**Calculated change in volume per atom and distance to the site's neighbours of point defects in crystals that contain mercury**

The table below collects the change in volume per atom and distance to the site's neighbours of 11 point defects in crystals that contain mercury, all of them calculated with MACE-MPA-0 in MACE.

```
crystal        crystal structure                      defect  change in volume (%)  mean distance to neighbours (Å)
Cu2HgSnS4                  I-42m   V-doped, cell of 32 atoms                 -2.18                            2.241
ZnHgSe2                      R3m  Ga-doped, cell of 28 atoms                 -1.47                            2.467
BeCd2HgSe4                  Pmm2  As-doped, cell of 32 atoms                 -0.32                            2.492
Cd2HgS3                     P3m1  In-doped, cell of 24 atoms                 -0.18                            2.524
Cd3Hg3Te2SeS3               P31m  Ga-doped, cell of 36 atoms                 -0.80                            2.547
CdHgS2                       R3m  Se-doped, cell of 28 atoms                  0.98                            2.684
ZnCd2Hg2Te5                  R3m                      20% Sb                 -0.03                            2.765
MgHgTeSe                     R3m  Sb-doped, cell of 28 atoms                  1.49                            2.803
GaCuHg2Se4                 I-42m  Sb-doped, cell of 32 atoms                  1.57                            2.854
Hg4TeS3                    P-43m  Cl-doped, cell of 32 atoms                 -0.60                            2.891
CdHgTeSe                    Pmm2                      25% Cl                  1.58                            3.109
```

The change in volume per atom broadly follows the distance to the site's neighbours, so that crystals whose distance to the site's neighbours is larger tend to have a change in volume per atom that is larger too. A departure from this tendency is seen for Cl-doped Hg4TeS3 and Se-doped CdHgS2. Of the two, Cl-doped Hg4TeS3 has the larger distance to the site's neighbours, 2.891 Å compared with 2.684 Å, whereas its change in volume per atom, -0.60 %, is smaller than the 0.98 % of Se-doped CdHgS2. Ga-doped Cd3Hg3Te2SeS3 and As-doped BeCd2HgSe4 form another such case. The distance to the site's neighbours of Ga-doped Cd3Hg3Te2SeS3 (2.547 Å) is larger than that of As-doped BeCd2HgSe4 (2.492 Å), and still the change in volume per atom of Ga-doped Cd3Hg3Te2SeS3 is smaller, at -0.80 % compared with -0.32 %. Among these crystals the distance to the site's neighbours is largest for CdHgTeSe with 25% Cl, at 3.109 Å, and smallest for V-doped Cu2HgSnS4, at 2.241 Å.